Crystals that contain tin: density and effective hole mass

The following 10 crystals that contain tin are listed with their density and effective hole mass, as calculated with r2SCAN in the program VASP.

| crystal | structure | density (g/cm³) | hole mass (mₑ) |
|---|---|---|---|
| Si2GeSnO8 | P3 | 2.864 | 2.56 |
| Zn4SiSnO8 | F-43m | 5.955 | 2.38 |
| MgCdSn2O6 | R3 | 6.441 | 2.21 |
| HfSnO4 | P-4m2 | 8.950 | 1.69 |
| HfSn3O8 | C2/m | 7.496 | 1.56 |
| Cs2BaSnBr2Cl4 | I4/mmm | 3.367 | 0.61 |
| SnSeS | I2_12_12_1 | 4.137 | 0.60 |
| SnSe2 | I-42d | 4.723 | 0.50 |
| ZnSn2Pb3S6 | P4mm | 6.182 | 0.19 |
| ZnSnAsP | P-4 | 5.039 | 0.13 |

No consistent pattern links the density to the effective hole mass in these data. Of the crystals in the table, HfSnO4 has the highest density at 8.950 g/cm³, and Si2GeSnO8 has the lowest, at 2.864 g/cm³. A mean density of 6.341 g/cm³ is found for the 5 crystals that contain oxygen, against 4.690 g/cm³ for all other entries.